Caesium vacancies, calculated outward shift of the neighbours, maximum shift of a host atom and defect formation energy

For 15 caesium vacancies, the outward shift of the neighbours, maximum shift of a host atom and defect formation energy given below were calculated with PBE, using VASP.

| crystal | crystal structure | defect | mean outward shift of neighbours (Å) | max. shift of a host atom (Å) | defect formation energy (eV) |
|---|---|---|---|---|---|
| Cs4PBr | R-3m | Cs vacancy (next to 1 Br, 6 Cs and 3 P), cell of 23 atoms | -0.159 | 0.55 | 0.88 |
| Cs2O | R-3m | Cs vacancy, cell of 35 atoms | 0.396 | 0.46 | 0.34 |
| CsGaS2 | C2/c | Cs vacancy, cell of 31 atoms | 0.101 | 0.40 | 3.65 |
| Cs3ScV2O8 | P-3m1 | Cs vacancy (12-fold site), cell of 27 atoms | 0.124 | 0.37 | 4.10 |
| Cs5AgSe3 | P-62m | Cs vacancy (3-fold site), cell of 26 atoms | 0.303 | 0.32 | 1.66 |
| CsRb | P4/mmm | Cs vacancy, cell of 31 atoms | -0.105 | 0.29 | 0.35 |
| Cs2HgO2 | I4/mmm | Cs vacancy, −2% biaxial strain in the (001) plane, cell of 24 atoms | 0.256 | 0.27 | 2.87 |
| CsI | CsCl type | Cs vacancy, cell of 31 atoms | 0.129 | 0.25 | 3.75 |
| CsOs2O6 | Fd-3m | Cs vacancy, cell of 35 atoms | 0.045 | 0.16 | 3.48 |
| CsAuBr3 | I4/mmm | Cs vacancy, cell of 29 atoms | 0.059 | 0.15 | 4.55 |
| Cs2CdHgF6 | Fm-3m | Cs vacancy, cell of 29 atoms | 0.084 | 0.13 | 5.53 |
| Cs2NaYF6 | Fm-3m | Cs vacancy, cell of 29 atoms | 0.070 | 0.11 | 6.41 |
| Cs2SnI6 | Fm-3m | Cs vacancy, cell of 35 atoms | 0.063 | 0.07 | 4.10 |
| CsRbGeF6 | F-43m | Cs vacancy, cell of 35 atoms | 0.060 | 0.06 | 7.13 |
| CsClO4 | F-43m | Cs vacancy, cell of 23 atoms | 0.010 | 0.01 | 5.80 |

- The largest and smallest values of the maximum shift of a host atom are those of the Cs vacancy in Cs4PBr (0.55 Å) and the Cs vacancy in CsClO4 (0.01 Å).
- A higher defect formation energy tends to accompany a smaller maximum shift of a host atom, though not in every case.
- The Cs vacancy in Cs3ScV2O8 and the Cs vacancy in CsOs2O6 are one exception. The Cs vacancy in Cs3ScV2O8 has the higher defect formation energy of the two, 4.10 eV compared with 3.48 eV, while its maximum shift of a host atom, 0.37 Å, is larger than that of the Cs vacancy in CsOs2O6, 0.16 Å.
- Averaged over the 3 crystals that contain fluorine, the maximum shift of a host atom is 0.10 Å. Over the other crystals it is 0.28 Å.

The pure elements serve as the reference for exchanged atoms in the defect energies, all defects being neutral.